### Formation energy and mean nearest-neighbour distance of crystals that contain zirconium

The table lists the formation energy and mean nearest-neighbour distance of 8 crystals that contain zirconium, calculated with WC in GPAW 26.7.0. The column of mean atomic mass is taken from the formula of each crystal.

```
crystal        structure  mean atomic mass (u)  formation energy (eV/atom)  mean nearest-neighbour distance (Å)
ZrSi5C6             P31m                  25.3                      -0.166                               1.8982
ZrSiC2               R3m                  35.8                       0.014                               1.9713
BaZrSnPbO6         F-43m                  65.0                      -2.432                               2.2278
Ba2ZrSnO6          Fm-3m                  58.1                      -2.873                               2.2433
ZrN            rock salt                  52.6                      -1.949                               2.2743
ZrCoSb      half-Heusler                  90.6                      -0.835                               2.6093
Zr3Al              Pm-3n                  75.2                      -0.264                               2.8197
Zr3Sn              Pm-3n                  98.1                      -0.424                               2.8666
```

Of the crystals listed, Zr3Sn has the largest mean nearest-neighbour distance, at 2.8666 Å, and ZrSi5C6 the smallest, at 1.8982 Å. In most cases, a crystal with a larger mean nearest-neighbour distance also has a higher mean atomic mass. ZrN has a larger mean nearest-neighbour distance than BaZrSnPbO6 (2.2743 Å against 2.2278 Å). Its mean atomic mass, at 52.6 u, is nevertheless lower than the 65.0 u of BaZrSnPbO6.